Calculations with PBEsol in Quantum ESPRESSO supply the effective hole masses of 6 crystals that contain oxygen, which the following table sets side by side. All calculations start from crystal structures that LDA has already relaxed. The formula alone fixes the mean atomic mass, so this column is not a computed result. Calculations like these say nothing about whether each crystal can be made, and some of the crystals are purely theoretical.

```
crystal	structure	hole mass (mₑ)	mean atomic mass (u)
LiLaSb2O7	I-4m2	4.5	46
TaVSb2O10	Cm	2.1	45
AlInO3	R3c	2.7	38
Na2CdSe2O6	R-3m	4.3	37
Mg3ZnO4	P3m1	1.0	25
LiAlO2	R-3m	1.7	16
```

LiLaSb2O7 has the largest effective hole mass in the table, 4.5 mₑ, while Mg3ZnO4 has the smallest, 1.0 mₑ. Crystals with a higher mean atomic mass mostly have a larger effective hole mass as well. With a mean atomic mass of 45 u, TaVSb2O10 outranks Na2CdSe2O6 at 37 u. Its effective hole mass, however, comes out smaller: 2.1 mₑ for TaVSb2O10 against 4.3 mₑ for Na2CdSe2O6.